This table covers 9 crystals of space group Pmmm. Their bulk modulus, shear modulus and density were calculated in MACE at the MACE-MPA-0 level.

| crystal | bulk modulus (GPa) | shear modulus (GPa) | density (g/cm³) |
|---|---|---|---|
| FePt2Mo | 253.1 | 119.64 | 15.250 |
| FePd3 | 164.8 | 60.17 | 10.529 |
| Co3Pd | 178.7 | 91.14 | 9.608 |
| BaZrNbPbO6 | 155.4 | 55.54 | 7.068 |
| MgZnCdSnO4 | 118.7 | 34.64 | 6.261 |
| InSnBrO3 | 97.1 | 48.37 | 6.039 |
| Sc2ZrAs2Se2 | 75.8 | 46.17 | 5.127 |
| Sc2ZrAs2SeS | 77.8 | 46.85 | 4.758 |
| Al7Co | 96.8 | 30.11 | 3.410 |

Of all entries, FePt2Mo has the highest density, at 15.250 g/cm³, and Al7Co the lowest, at 3.410 g/cm³. Looking across the table, bulk modulus and density mostly move together, a higher bulk modulus usually meaning a higher density. Al7Co runs against this trend: its bulk modulus is higher than that of Sc2ZrAs2Se2 (96.8 GPa against 75.8 GPa), yet its density, at 3.410 g/cm³, is lower than the 5.127 g/cm³ of Sc2ZrAs2Se2.